Table of electron affinity, ionisation energy and band gap: films with (0001) faces

We calculated the electron affinity, ionisation energy and band gap of 8 films with (0001) faces with PBEsol, using GPAW. The results are collected in the table.

| crystal | crystal structure | film | electron affinity (eV) | ionisation energy (eV) | band gap (eV) |
|---|---|---|---|---|---|
| GeO2(0001) | P3_121 | 17.1 Å | 5.143 | 8.33 | 3.19 |
| Lu2S3(0001) | R-3c | 9.0 Å | 4.709 | 7.03 | 2.33 |
| Al2S3(0001) | R-3c | 10.9 Å | 5.684 | 6.99 | 1.30 |
| Si3H(0001) | – | 10 Å, H-capped, H at the surface | 3.799 | 4.56 | 0.76 |
| Si4H(0001) | – | 13 Å, H-capped, H at the surface | 3.887 | 4.50 | 0.61 |
| SrCd2As2(0001) | P-3m1 | 14.7 Å | 4.001 | 4.22 | 0.22 |
| C(0001) | P6_3/mmc | 10.4 Å, H-capped | 0.794 | 3.23 | 2.43 |
| Na3P(0001) | P6_3/mmc | 8.8 Å | 2.150 | 2.67 | 0.52 |

As a rule, the ionisation energy is higher where the electron affinity is larger, though the rule is not strict. Compare SrCd2As2(0001) with Si3H(0001). The electron affinity of SrCd2As2(0001) is larger (4.001 eV against 3.799 eV), while its ionisation energy is lower (4.22 eV against 4.56 eV), contrary to the tendency.